The table below holds maximum gap near the Fermi level, change in volume per atom and maximum atomic spin moment for 9 point defects in crystals that contain hafnium. All values were calculated with PBE using GPAW 26.7.0.

```
crystal	crystal structure	defect	max. gap near the Fermi level (eV)	change in volume (%)	max. spin moment of an atom (μB)
HfSiO4	I-4m2	B-doped, +1% biaxial strain in the (001) plane, cell of 24 atoms	4.267	-3.74	0.13
HfSnS4	I-4	Ga-doped, cell of 30 atoms	1.527	-2.13	0.08
Hf2SiGeO8	I-4	Ta-doped, cell of 24 atoms	3.486	-0.81	0.69
HfO2	P4_2/nmc	Ta-doped, cell of 24 atoms	3.834	-0.58	0.68
BaHfFe2O6	R3	Co-doped, cell of 30 atoms	0.290	-0.54	3.72
Zr3HfO8	Pmm2	Ta-doped, cell of 24 atoms	3.826	-0.31	0.63
HfZnF6	Fm-3m	Cr-doped, cell of 32 atoms	3.765	0.99	3.49
HfSiC2	R3m	7.14% P, +2.25% biaxial strain in the (0001) plane	0.728	2.35	0.05
MgHfAl2O6	Imm2	Bi-doped, cell of 40 atoms	2.800	2.85	0.22
```

Range of maximum atomic spin moment: from 0.05 μB for HfSiC2 with 7.14% P to 3.72 μB for Co-doped BaHfFe2O6. Checked maximum atomic spin moment against change in volume per atom: no clear connection in these data.